### Crystals of space group P31m: formation energy and lattice parameter a

Here are 7 crystals of space group P31m, each with its formation energy and lattice parameter a as calculated by WC. The calculations were run in GPAW.

| crystal | formation energy (eV/atom) | a (Å) |
|---|---|---|
| Si5PbC6 | 0.07 | 5.5014 |
| Si5SnC6 | -0.06 | 5.4668 |
| Si5GeC6 | -0.15 | 5.3791 |
| ZrSi5C6 | -0.17 | 5.5359 |
| Al3Ga3Sb2As3P | -0.30 | 7.0719 |
| LiAl3Ag2Te6 | -0.34 | 6.9820 |
| Al2InSi3C3N3 | -0.60 | 5.4532 |

In this table, the lattice parameter a and the formation energy show no clear relation to each other.